Here we look at 11 films with (100) faces. For each one, PBEsol calculations in SIESTA 5.4.2 gave the band gap and ionisation energy shown in the table. The structures used here come from an earlier relaxation with PBE, a different method.

```
crystal          crystal structure    film  band gap (eV)  ionisation energy (eV)
SrCa2MgPb2(100)             Pmn2_1   5.1 Å           0.34                     1.7
La4Se3N2(100)                 Pnnm  14.4 Å           0.70                     3.1
YInN2(100)                  P4/nmm   3.4 Å           0.82                     4.0
LiP5(100)                   Pna2_1  10.5 Å           0.58                     4.3
Si2Ge2SnC(100)                Imm2   3.8 Å           0.81                     4.9
GaInAs2(100)                    C2  14.8 Å           0.60                     4.9
Al6Sb2AsP3(100)                 C2  12.3 Å           0.84                     5.1
Sr2TiSnO6(100)                I4/m   8.5 Å           2.34                     5.9
Ga2O3(100)                    C2/m  12.1 Å           1.83                     7.1
MgNb2O6(100)               P-42_1m   9.5 Å           2.97                     7.5
TiSiO4(100)                   Cmmm  12.6 Å           1.28                     7.6
```

The ionisation energy ranges from 1.7 eV for SrCa2MgPb2(100) up to 7.6 eV for TiSiO4(100). Crystals with a larger band gap mostly have a higher ionisation energy as well. An exception is YInN2(100): its band gap is larger than that of GaInAs2(100) (0.82 eV against 0.60 eV), yet its ionisation energy is lower (4.0 eV against 4.9 eV). La4Se3N2(100) is another exception: its band gap is larger than that of LiP5(100) (0.70 eV against 0.58 eV), yet its ionisation energy is lower (3.1 eV against 4.3 eV).